**The maximum atomic spin moments of crystals that contain tellurium**

For 10 crystals that contain tellurium, the maximum atomic spin moments come from calculations with LDA in FLEUR. The table collects them. Relaxation of the structures was done earlier, with rev-vdW-DF2. The calculations do not give the mean atomic mass. It is derived from the formula of each crystal.

```json
[
  {"crystal": "TiMoTe2S2", "structure": "P-6m2", "mean atomic mass (u)": 77, "max. spin moment of an atom (μB)": 0.1},
  {"crystal": "Cr2TeSe", "structure": "P4mm", "mean atomic mass (u)": 78, "max. spin moment of an atom (μB)": 0.3},
  {"crystal": "HfCrTe2S2", "structure": "P2/m", "mean atomic mass (u)": 92, "max. spin moment of an atom (μB)": 2.4},
  {"crystal": "FeTe", "structure": "Cmme", "mean atomic mass (u)": 92, "max. spin moment of an atom (μB)": 1.6},
  {"crystal": "V2SbTe2", "structure": "P6_3/mmc", "mean atomic mass (u)": 96, "max. spin moment of an atom (μB)": 1.0},
  {"crystal": "VTe2", "structure": "P6_3mc", "mean atomic mass (u)": 102, "max. spin moment of an atom (μB)": 0.2},
  {"crystal": "CrTe2", "structure": "Pa-3", "mean atomic mass (u)": 102, "max. spin moment of an atom (μB)": 2.5},
  {"crystal": "CrTe2", "structure": "P-3m1", "mean atomic mass (u)": 102, "max. spin moment of an atom (μB)": 2.5},
  {"crystal": "ReSnTe2S2", "structure": "P-6m2", "mean atomic mass (u)": 104, "max. spin moment of an atom (μB)": 0.0},
  {"crystal": "VPtTe2Se2", "structure": "P2/m", "mean atomic mass (u)": 110, "max. spin moment of an atom (μB)": 1.3}
]
```

The mean maximum atomic spin moment is 1.9 μB for the 4 crystals that contain chromium, and 0.7 μB for the others. Across these crystals, the mean atomic mass says little about the maximum atomic spin moment. These calculations do not show whether all of these crystals can be made. Some exist only on paper.